### Computed values of mean nearest-neighbour distance and surface energy for films that contain vanadium

Calculations with PBE in GPAW give the mean nearest-neighbour distance and surface energy listed below for 11 films that contain vanadium.

| crystal | crystal structure | film | mean nearest-neighbour distance (Å) | surface energy (J/m²) |
|---|---|---|---|---|
| TiVC2(10-10) | R-3m | 5.2 Å | 1.939 | 3.645 |
| VW(100) | Cmmm | 10.8 Å | 2.590 | 3.468 |
| TaVC2(11-20) | R-3m | 7.7 Å | 2.065 | 3.209 |
| VCoSi(100) | Pnma | 11.9 Å | 2.338 | 3.102 |
| NbVC(11-20) | P3m1 | 7.6 Å | 2.031 | 3.020 |
| VCoCu(100) | I4mm | 4.5 Å | 2.371 | 2.475 |
| TaV(100) | Cmmm | 9.6 Å | 2.634 | 2.371 |
| VAl3(100) | I4/mmm | 9.4 Å | 2.660 | 1.887 |
| VF2(001) | rutile | 8.2 Å | 2.046 | 0.954 |
| NaVO3(001) | C2/c | 5.6 Å | 1.817 | 0.324 |
| VGeO4(010) | Cmmm | 6.4 Å | 1.833 | 0.255 |

Among these crystals, the mean nearest-neighbour distance of VAl3(100) is the largest, at 2.660 Å. That of NaVO3(001) is the smallest, at 1.817 Å. Within this table, the surface energy and the mean nearest-neighbour distance appear to be unrelated.